Worked example: surface energy and minimum direct gap of films that contain phosphorus

Below you will find 10 films that contain phosphorus, together with their surface energy and minimum direct gap. These numbers were calculated using Quantum ESPRESSO and PBE.

| crystal | crystal structure | film | surface energy (J/m²) | minimum direct gap (eV) |
|---|---|---|---|---|
| Al4GaP5(11-20) | R3m | 3.9 Å | 0.68 | 2.3 |
| Al2GaP3(11-20) | P3m1 | 3.9 Å | 0.67 | 2.2 |
| Al2Ga3AsP4(11-20) | R3m | 7.9 Å | 0.74 | 1.6 |
| GaP(11-20) | wurtzite | 5.8 Å | 0.70 | 1.5 |
| AlGa5P6(010) | Cm | 17.5 Å | 0.74 | 1.5 |
| AlGa2As2P(010) | Imm2 | 12.0 Å | 0.55 | 1.5 |
| AlGa2In3As3P3(10-10) | P31m | 6.2 Å | 0.44 | 1.2 |
| AlIn3P4(010) | Cm | 6.2 Å | 0.68 | 0.8 |
| In3AsPN(11-20) | P3m1 | 6.1 Å | 0.45 | 0.6 |
| Al2AsP(11-20) | R3m | 6.0 Å | 0.83 | 0.4 |

Of the crystals in the table, Al2AsP(11-20) has the highest surface energy, at 0.83 J/m², and AlGa2In3As3P3(10-10) has the lowest, at 0.44 J/m². Knowing the minimum direct gap of a crystal in this table tells us little about its surface energy. If we pick out the 3 crystals that contain indium, their average surface energy is 0.52 J/m². For the others, it is 0.70 J/m².